Table of density, volume per atom and formation energy: crystals that contain aluminium

For 10 crystals that contain aluminium, density, volume per atom and formation energy were calculated with PET-OMat-S in UPET, and the table gives the results. Unlike the other columns, mean atomic mass is taken from the formula, not calculated.

```
crystal     structure  mean atomic mass (u)  density (g/cm³)  volume per atom (Å³)  formation energy (eV/atom)
Al2GaInP4          P1                    45              3.4                 22.15                       -0.46
Al5GaSb3P3         Cm                    55              3.6                 25.35                       -0.28
AlIn2AsP2        Imm2                    66              4.3                 25.32                       -0.34
Al4GaInN6          Cm                    31              4.5                 11.64                       -1.00
AlGaAg2S4        P3m1                    55              4.8                 19.07                       -0.53
Al2CoNi          Pmma                    43              6.0                 11.83                       -0.62
Al4PdIr        P4/mmm                    68              6.4                 17.52                       -0.57
AlNi2Mo       Heusler                    60              7.8                 12.87                       -0.19
Al2CuIr        P6_3mc                    77              8.7                 14.83                       -0.53
Ta2AlC3          Cmcm                    71             10.9                 10.83                       -0.32
```

Crystals with a larger volume per atom mostly have a lower density. The tendency fails for Al4PdIr and Al4GaInN6: volume per atom 17.52 Å³ against 11.64 Å³, density 6.4 g/cm³ against 4.5 g/cm³. The crystal with the larger volume per atom, Al4PdIr, has the higher density.

The mean atomic mass of Al4PdIr, 68 u, exceeds that of Al4GaInN6, 31 u, enough to make Al4PdIr the denser of the two although its volume per atom is larger. The tendency likewise fails for Al2CuIr against Al2CoNi: a larger volume per atom (14.83 Å³ against 11.83 Å³) goes with a higher density (8.7 g/cm³ against 6.0 g/cm³). Although the atoms of Al2CuIr take up more room than those of Al2CoNi, Al2CuIr is denser. The reason is the mean atomic mass, 77 u for Al2CuIr against 43 u for Al2CoNi. At the ends of the volume per atom range stand Ta2AlC3, with 10.83 Å³, and Al5GaSb3P3, with 25.35 Å³.